The 8 crystals that contain zirconium in this table are compared by formation energy and mean nearest-neighbour distance. The calculations used PET-OMat-S and were run in UPET.

```
crystal            formation energy (eV/atom)  mean nearest-neighbour distance (Å)
Zr2Ag (I4/mmm)                         -0.122                               3.0389
ZrAg (CsCl type)                        0.008                               2.9852
ZrTe (Pnma)                            -0.886                               2.8881
ZrCuGe2 (P4/nmm)                       -0.486                               2.6247
ZrNiGe2 (Pmc2_1)                       -0.345                               2.5117
CaZrNi4Ge4 (C2/m)                      -0.536                               2.4702
ZrHf4C2N3 (Imm2)                       -1.538                               2.2726
ZrSi3Ge2C2 (R3m)                        0.106                               2.1427
```

Knowing the mean nearest-neighbour distance of a crystal in this table does not allow a useful estimate of its formation energy. Of the crystals listed, ZrSi3Ge2C2 has the highest formation energy, 0.106 eV/atom, and ZrHf4C2N3 has the lowest, -1.538 eV/atom.